**Density, volume per atom and formation energy of crystals of space group Cc**

Here are calculated values for 11 crystals of space group Cc, covering density, volume per atom and formation energy, obtained with PET-OMat-S using UPET 0.3.1. Unlike the other columns, the mean atomic mass is simply worked out from the formula.

```
crystal	mean atomic mass (u)	density (g/cm³)	volume per atom (Å³)	formation energy (eV/atom)
Au2SnS3	101	5.10	33.0	-0.23
In2Se3	93	4.96	31.2	-0.53
AlGa2Sb3	89	4.89	30.1	-0.14
CdSnAsP	84	5.03	27.8	-0.11
BaSeS	83	4.22	32.6	-1.39
WMoN2	77	12.50	10.2	-0.39
Ga2Se3	75	4.77	26.2	-0.58
Al2Se3	58	3.73	25.9	-0.84
Fe2NiC	46	7.65	9.9	0.06
Al3AsP2	36	2.78	21.7	-0.58
Al2GaP3	36	2.87	20.9	-0.56
```

Looking at the density, the extremes are WMoN2 at 12.50 g/cm³ and Al3AsP2 at 2.78 g/cm³. On the whole, a higher formation energy goes along with a higher density in this set. This does not hold for CdSnAsP and WMoN2: the formation energy of CdSnAsP is higher (-0.11 eV/atom compared with -0.39 eV/atom), but its density is lower, 5.03 g/cm³ against 12.50 g/cm³.